Calculated formation energy and mean nearest-neighbour distance of crystals of space group R3m

Here the calculated formation energy and mean nearest-neighbour distance are shown for 10 crystals of space group R3m. The values come from PBEsol calculations carried out in VASP. The mean atomic mass follows from the formula of each crystal, so it is known before any calculation is run.

```
crystal,formation energy (eV/atom),mean atomic mass (u),mean nearest-neighbour distance (Å)
Y2Sc2AlN5,-1.743,36,2.2523
Mg5Se2S3,-1.328,38,2.4752
Al4B3As6N,-0.106,43,2.1019
Al2In5Sb2N5,-0.092,67,2.1399
PbZrO3,-2.596,69,2.1048
AlGa3InAs5,-0.294,73,2.4671
Hf2Ta3V2C7,-0.714,78,2.1824
V6Bi3Sb,0.059,105,2.6713
Ga2In5Sb7,-0.071,112,2.7537
AuSbAsBr,-0.038,118,2.7651
```

Looking at the formation energy column, V6Bi3Sb comes out on top with 0.059 eV/atom and PbZrO3 at the bottom with −2.596 eV/atom. Across most of the table, the crystals with a higher mean atomic mass are also the ones with a higher formation energy. Al2In5Sb2N5 and Hf2Ta3V2C7 are one counterexample. The mean atomic mass of Hf2Ta3V2C7 (78 u) is higher than that of Al2In5Sb2N5 (67 u), but the formation energy of Hf2Ta3V2C7 (−0.714 eV/atom) is lower than that of Al2In5Sb2N5 (−0.092 eV/atom). Another case that does not follow the tendency is PbZrO3 compared with Mg5Se2S3. With 69 u, PbZrO3 has the higher mean atomic mass of the two, against 38 u for Mg5Se2S3, but its formation energy of −2.596 eV/atom is lower than the −1.328 eV/atom found for Mg5Se2S3. The 4 crystals that contain antimony have a mean formation energy of −0.035 eV/atom, against −1.130 eV/atom for the rest.